The table lists the density of states near the Fermi level, mean nearest-neighbour distance, band gap and formation energy of 6 crystals that contain oxygen. All values were calculated with PBE in SIESTA.

```
crystal             DOS within 0.2 eV of the Fermi level (states/eV per atom)  mean nearest-neighbour distance (Å)  band gap (eV)  formation energy (eV/atom)
InCuO3 (R3m)                                                             0.38                                 1.97          0.000                       −0.93
Ba2TaMnO6 (P4/mmm)                                                       0.07                                 2.16          0.000                       −2.83
MnMoO4 (Cmmm)                                                            0.61                                 1.96          0.000                       −1.95
SrAl2SnO6 (P4/mmm)                                                       0.29                                 2.03          0.000                       −2.33
ZnCuPb2O4 (P4/mmm)                                                       0.11                                 2.05          0.000                       −0.87
ReMoO6 (P4mm)                                                            0.17                                 1.85          0.000                       −1.79
```

There is a tendency for the mean nearest-neighbour distance to decrease as the density of states near the Fermi level increases. Compare InCuO3 and ReMoO6. The density of states near the Fermi level is 0.38 states/eV per atom for InCuO3 and 0.17 states/eV per atom for ReMoO6. The mean nearest-neighbour distance of InCuO3, 1.97 Å, is nevertheless larger than that of ReMoO6, 1.85 Å. Of all entries, Ba2TaMnO6 has the largest mean nearest-neighbour distance (2.16 Å). ReMoO6 has the smallest (1.85 Å).